For each of the 14 crystals of space group P4/mmm below, the maximum zone-centre phonon frequency without LO shift and minimum optical phonon frequency were calculated with SevenNet-l3i5, using SevenNet.

| crystal | max. phonon at Γ, no LO shift (cm⁻¹) | min. optical phonon at Γ (cm⁻¹) |
|---|---|---|
| AlCu2Rh | 295.88 | 141.66 |
| SrSiB12 | 1230.65 | -258.89 |
| Ba3Ti2TaO9 | 586.59 | 60.97 |
| MgPbSeS | 185.53 | -125.19 |
| Hf3SnPb2O9 | 714.87 | -130.24 |
| HfGe2SnO6 | 803.43 | -273.77 |
| BaCaNb2O6 | 623.32 | -99.12 |
| RbLaTi2O6 | 689.54 | -148.51 |
| La2LuAlO6 | 784.00 | -213.15 |
| LiScCu2O4 | 673.37 | -76.90 |
| NiPt | 251.17 | 180.32 |
| Sr2TiTaSe6 | 244.54 | -68.52 |
| KLaHf2O6 | 749.19 | -79.08 |
| Ga2FeAu | 240.01 | -46.40 |

The minimum optical phonon frequency ranges from -273.77 cm⁻¹ for HfGe2SnO6 to 180.32 cm⁻¹ for NiPt. The maximum zone-centre phonon frequency without LO shift and the minimum optical phonon frequency tend to move in opposite directions across the table. Ba3Ti2TaO9 and MgPbSeS run against this trend. The minimum optical phonon frequency of Ba3Ti2TaO9 is higher (60.97 cm⁻¹ versus -125.19 cm⁻¹), while its maximum zone-centre phonon frequency without LO shift is higher (586.59 cm⁻¹ versus 185.53 cm⁻¹). Convention used here: a negative phonon frequency is an imaginary one. A structure with such a frequency is not stable in this form.